For 6 point defects in crystals that contain aluminium, the table gives the maximum shift of a host atom, defect formation energy and outward shift of the neighbours calculated with PBE in VASP 6.6.1.

```
crystal       crystal structure                                                       defect  max. shift of a host atom (Å)  defect formation energy (eV)  mean outward shift of neighbours (Å)
Al2In2Sb3As                Pmm2  As-on-Al antisite (next to 2 As and 2 Sb), cell of 32 atoms                           0.25                         1.293                                  0.10
Sc2AlInN4                  Pmmm                          In-on-Sc antisite, cell of 32 atoms                           0.18                         4.559                                  0.05
Al2In3Sb3As2               Imm2  In-on-Al antisite (next to 2 As and 2 Sb), cell of 30 atoms                           0.15                         0.185                                  0.15
AlN                    wurtzite                                  N vacancy, cell of 47 atoms                           0.08                         3.128                                 −0.02
Lu2Al3Fe                   R-3m                                 Al vacancy, cell of 23 atoms                           0.13                         2.219                                  0.00
Al2Ga3SbAs4                 R3m            Sb-on-Ga antisite (site 1 of 3), cell of 30 atoms                           0.30                         2.127                                  0.26
```

Of all entries, the In-on-Sc antisite in Sc2AlInN4 has the highest defect formation energy, at 4.559 eV, and the In-on-Al antisite in Al2In3Sb3As2 the lowest, at 0.185 eV. As a rule, a larger outward shift of the neighbours goes with a lower defect formation energy in this table, though not in every case. One exception is the In-on-Sc antisite in Sc2AlInN4: its outward shift of the neighbours is larger than that of the N vacancy in AlN (0.05 Å against −0.02 Å), yet its defect formation energy is higher (4.559 eV against 3.128 eV). Of the crystals in the table, 3 contain antimony. Their mean defect formation energy is 1.202 eV, while the remaining ones average 3.302 eV. All defects are taken as neutral, with energies referred to atoms exchanged with the pure elements.